The minimum direct gaps given below for 9 crystals with the rutile structure come from calculations with PBE in FLEUR MaX-R8.1. We took structures that had already been relaxed with r2SCAN. The mean atomic mass listed in the table is taken from the formula rather than from the calculations.

```
crystal  mean atomic mass (u)  minimum direct gap (eV)
CaCl2                   36.99                      5.3
SrBr2                   82.48                      4.4
CaBr2                   66.63                      4.4
HfO2                    70.16                      4.0
CaI2                    97.96                      3.3
PbBr2                  122.34                      2.7
BaH2                    46.45                      2.0
SnBr2                   92.84                      1.8
SnO2                    50.24                      1.1
```

The largest minimum direct gap in the table belongs to CaCl2, at 5.3 eV, while SnO2 has the smallest, at 1.1 eV. Across this set, knowing the mean atomic mass of a crystal says little about its minimum direct gap. Going down the group in the series CaCl2 5.3 eV, CaBr2 4.4 eV, CaI2 3.3 eV, the minimum direct gap falls at every step. Taken as a group, the 3 crystals that contain calcium average 4.3 eV in minimum direct gap, against 2.7 eV for all other entries.